Table of Young's modulus, volume per atom and formation energy for crystals that contain germanium

For 14 crystals that contain germanium, the table gives the Young's modulus, volume per atom and formation energy as calculated with PET-OMat-S+D3(BJ) in UPET. The formula gives the mean atomic mass directly, independent of the calculations.

| crystal | Young's modulus (GPa) | mean atomic mass (u) | volume per atom (Å³) | formation energy (eV/atom) |
|---|---|---|---|---|
| GeSeS (P1) | 39.69 | 61.2 | 24.54 | -0.3273 |
| GeSnSb4Se8 (Cm) | 45.05 | 93.6 | 26.16 | -0.2956 |
| In2GeTe (I-42d) | 47.96 | 107.5 | 32.88 | -0.0981 |
| GeSnSe3S (P3m1) | 50.56 | 76.7 | 23.29 | -0.2941 |
| GeSeS (P6_3mc) | 53.17 | 61.2 | 21.15 | -0.2375 |
| MgGeAs2 (Pna2_1) | 64.79 | 61.7 | 24.65 | -0.2109 |
| Cd2GeSnP4 (P1) | 74.96 | 67.5 | 23.84 | -0.0288 |
| Cd2GeSnAsP3 (P1) | 78.18 | 73.0 | 24.43 | -0.0620 |
| Cd2GeSnP4 (Aem2) | 80.21 | 67.5 | 23.80 | -0.0475 |
| Si6GeSn5 (P3m1) | 83.03 | 69.6 | 26.22 | 0.1366 |
| Hf5GeN8 (R-3m) | 200.75 | 76.9 | 12.67 | -1.4297 |
| SiGe5N8 (I-4) | 273.53 | 35.9 | 11.11 | -0.3363 |
| SiGeSnN4 (Cm) | 388.65 | 39.4 | 10.48 | -0.2762 |
| SiGe5N8 (R-3m) | 439.18 | 35.9 | 9.70 | -0.3206 |

The volume per atom and the Young's modulus mostly move in opposite directions in this table. Si6GeSn5 and GeSnSe3S break the tendency. The volume per atom is larger for Si6GeSn5 (26.22 Å³, against 23.29 Å³), while the Young's modulus is higher for Si6GeSn5 (83.03 GPa, against 50.56 GPa). Likewise, Cd2GeSnAsP3 has a larger volume per atom than GeSeS (P6_3mc) (24.43 Å³ against 21.15 Å³), and still its Young's modulus of 78.18 GPa is higher than the 53.17 GPa we compute for GeSeS (P6_3mc).